This table holds calculated band gap, work function and mean nearest-neighbour distance for 10 films that contain sodium. I ran the calculations in Quantum ESPRESSO at the PBEsol level.

\begin{tabular}{lrrrrr}
\hline
crystal & crystal structure & film & band gap (eV) & work function (eV) & mean nearest-neighbour distance (Å) \\
\hline
Na2Pt(10-10) & P6\_3/mmc & 4.2 Å & 0.0 & 2.0 & 2.718 \\
NaHg(001) & Cmcm & 10.3 Å & 0.0 & 2.8 & 3.083 \\
Na3Bi(0001) & P6\_3/mmc & 19.3 Å & 0.0 & 2.9 & 3.153 \\
Na2Au(101) & I4/mcm & 11.0 Å & 0.0 & 2.9 & 2.891 \\
NaAlGe(100) & P4/nmm & 8.3 Å & 0.0 & 3.3 & 2.724 \\
NaAgO(110) & half-Heusler & 7.9 Å & 0.0 & 3.3 & 2.198 \\
NaZnSb(100) & P4/nmm & 11.0 Å & 0.0 & 3.6 & 2.820 \\
NaRhO2(11-20) & R-3m & 6.2 Å & 0.0 & 3.7 & 2.077 \\
Na2LiSbO4(11-20) & P-6m2 & 9.0 Å & 0.0 & 4.6 & 1.993 \\
NaNiO2(100) & C2/m & 10.0 Å & 0.0 & 5.2 & 1.966 \\
\hline
\end{tabular}

As a rule, the work function falls as the mean nearest-neighbour distance rises in this table, though not in every case. I note Na3Bi(0001) and Na2Pt(10-10) as one departure from the rule. The mean nearest-neighbour distance of Na3Bi(0001) (3.153 Å) is larger than that of Na2Pt(10-10) (2.718 Å), and still its work function, 2.9 eV, is larger than 2.0 eV. In this table the largest mean nearest-neighbour distance belongs to Na3Bi(0001), with 3.153 Å, and the smallest mean nearest-neighbour distance to NaNiO2(100), with 1.966 Å.